This table gives the elastic constant C13, maximum zone-centre phonon frequency without LO shift, elastic constant C44 and elastic constant C12 for 11 crystals of four elements. The values come from calculations with PET-OMAD-S, done in UPET.

```json
[
  {"crystal": "Ag3Pb3AsP2", "structure": "P-6", "C13 (GPa)": 60.52, "max. phonon at Γ, no LO shift (cm⁻¹)": 202.36, "C44 (GPa)": 29.49, "C12 (GPa)": 61.04},
  {"crystal": "MgAl2GeC", "structure": "P3m1", "C13 (GPa)": 53.63, "max. phonon at Γ, no LO shift (cm⁻¹)": 532.66, "C44 (GPa)": 55.95, "C12 (GPa)": 109.86},
  {"crystal": "CaSnPN", "structure": "R3m", "C13 (GPa)": 55.86, "max. phonon at Γ, no LO shift (cm⁻¹)": 390.32, "C44 (GPa)": 36.60, "C12 (GPa)": 146.07},
  {"crystal": "Ta4NbWC6", "structure": "P3m1", "C13 (GPa)": 239.74, "max. phonon at Γ, no LO shift (cm⁻¹)": 703.89, "C44 (GPa)": 199.45, "C12 (GPa)": 190.61},
  {"crystal": "Zn2CdSe2S", "structure": "I-4m2", "C13 (GPa)": 52.48, "max. phonon at Γ, no LO shift (cm⁻¹)": 282.54, "C44 (GPa)": 32.21, "C12 (GPa)": 31.55},
  {"crystal": "NbW3Si7Ge", "structure": "I4mm", "C13 (GPa)": 95.82, "max. phonon at Γ, no LO shift (cm⁻¹)": 396.00, "C44 (GPa)": 156.12, "C12 (GPa)": 55.83},
  {"crystal": "CdGeAsP", "structure": "R3m", "C13 (GPa)": 43.46, "max. phonon at Γ, no LO shift (cm⁻¹)": 294.10, "C44 (GPa)": 22.55, "C12 (GPa)": 65.31},
  {"crystal": "Al3Ga3WO12", "structure": "R3", "C13 (GPa)": 164.01, "max. phonon at Γ, no LO shift (cm⁻¹)": 859.94, "C44 (GPa)": 125.44, "C12 (GPa)": 134.73},
  {"crystal": "AlInAs2N4", "structure": "P3m1", "C13 (GPa)": 78.74, "max. phonon at Γ, no LO shift (cm⁻¹)": 684.54, "C44 (GPa)": 38.25, "C12 (GPa)": 164.38},
  {"crystal": "CaZnC2O6", "structure": "R-3", "C13 (GPa)": 66.15, "max. phonon at Γ, no LO shift (cm⁻¹)": 1397.61, "C44 (GPa)": 36.21, "C12 (GPa)": 86.40},
  {"crystal": "Ti2Ta3Si2C3", "structure": "R3m", "C13 (GPa)": 151.90, "max. phonon at Γ, no LO shift (cm⁻¹)": 674.53, "C44 (GPa)": 23.17, "C12 (GPa)": 126.37}
]
```

As a tendency, the elastic constant C13 is higher in crystals whose maximum zone-centre phonon frequency without LO shift is higher. This does not hold for every pair. CaZnC2O6 and Ti2Ta3Si2C3 go against this tendency. The maximum zone-centre phonon frequency without LO shift of CaZnC2O6 is higher, 1397.61 cm⁻¹ against 674.53 cm⁻¹. Yet its elastic constant C13 is lower, 66.15 GPa against 151.90 GPa. Likewise, MgAl2GeC has a higher maximum zone-centre phonon frequency without LO shift than Ag3Pb3AsP2 (532.66 cm⁻¹ and 202.36 cm⁻¹). Its elastic constant C13 does not follow. It is lower, with 53.63 GPa for MgAl2GeC and 60.52 GPa for Ag3Pb3AsP2. At the top of the range in maximum zone-centre phonon frequency without LO shift stands CaZnC2O6, with 1397.61 cm⁻¹. At the bottom stands Ag3Pb3AsP2, with 202.36 cm⁻¹. The maximum zone-centre phonon frequency without LO shift averages 295.59 cm⁻¹ over the 3 crystals that contain phosphorus. Over the rest it averages 691.46 cm⁻¹.